Minimum direct gap, density and mean nearest-neighbour distance for a set of crystals that contain sulfur

The table below lists the minimum direct gap, density and mean nearest-neighbour distance of 11 crystals that contain sulfur, as calculated with LDA in VASP.

| crystal | minimum direct gap (eV) | density (g/cm³) | mean nearest-neighbour distance (Å) |
|---|---|---|---|
| Al2S3 (R-3c) | 2.656 | 2.970 | 2.3560 |
| NaAg2PS4 (I-42m) | 1.957 | 3.948 | 2.2441 |
| NaAg2AsS4 (I-42m) | 0.937 | 4.154 | 2.3297 |
| Zn5HgS6 (P3m1) | 0.894 | 5.088 | 2.3089 |
| Sn3Se2S4 (P-3m1) | 0.856 | 5.223 | 2.6095 |
| Cd3SeS2 (P3m1) | 0.585 | 5.294 | 2.5161 |
| K2PtSeS (Pmmm) | 1.581 | 5.338 | 2.7208 |
| Ag3SbS3 (R3c) | 0.686 | 6.287 | 2.4026 |
| FeAsS (P2_1/c) | 0.939 | 6.604 | 2.2112 |
| WTeS (P6_3mc) | 1.483 | 9.398 | 2.5048 |
| PtS (P4_2/mmc) | 0.460 | 10.448 | 2.2967 |

In this table, the minimum direct gap and the mean nearest-neighbour distance show no clear relation to each other. The mean nearest-neighbour distance is largest for K2PtSeS, which reaches 2.7208 Å, and smallest for FeAsS, which has 2.2112 Å.